Crystals of space group Cmmm: density and mean nearest-neighbour distance

Take 18 crystals of space group Cmmm. Their density and mean nearest-neighbour distance were worked out with PET-OMAD-S in UPET, and that is what the table shows. We didn't calculate the mean atomic mass. You can read it off the chemical formula.

| crystal | density (g/cm³) | mean nearest-neighbour distance (Å) | mean atomic mass (u) |
|---|---|---|---|
| TlBiI4 | 5.52 | 3.1061 | 153 |
| PbBrCl | 5.10 | 2.9154 | 108 |
| TlBiBr4 | 5.22 | 2.9011 | 122 |
| MgAu3 | 15.21 | 2.8743 | 154 |
| TlBiCl4 | 4.46 | 2.7580 | 93 |
| TiW7 | 17.65 | 2.7259 | 167 |
| TiW | 12.32 | 2.7136 | 116 |
| AlAg | 6.81 | 2.7027 | 67 |
| LaGa2Ni | 7.31 | 2.6027 | 84 |
| Bi4TeSeO4 | 9.64 | 2.5262 | 111 |
| Co3NiSi8 | 5.07 | 2.2928 | 38 |
| Ba3ZrTi2O9 | 6.21 | 2.1463 | 50 |
| PtSO | 9.50 | 2.1292 | 81 |
| Zr2TiPb3O9 | 8.13 | 2.1073 | 66 |
| Ti4CN3 | 5.41 | 2.1029 | 31 |
| TaBiO4 | 8.91 | 2.0378 | 76 |
| ZrTi2GeO8 | 5.02 | 1.9380 | 32 |
| TiSiO4 | 4.26 | 1.8232 | 23 |

There is a tendency here: where the mean atomic mass is higher, the mean nearest-neighbour distance is usually larger too. An exception is TiW7: its mean atomic mass is higher than that of PbBrCl (167 u against 108 u), yet its mean nearest-neighbour distance is smaller (2.7259 Å against 2.9154 Å).

Comparing TaBiO4 with Co3NiSi8 gives another case that breaks the pattern, since TaBiO4 has the higher mean atomic mass, 76 u compared with 38 u, and yet its mean nearest-neighbour distance of 2.0378 Å is smaller than the 2.2928 Å of Co3NiSi8. TlBiI4 comes out with the largest mean nearest-neighbour distance in the table, 3.1061 Å, while TiSiO4 has the smallest, 1.8232 Å.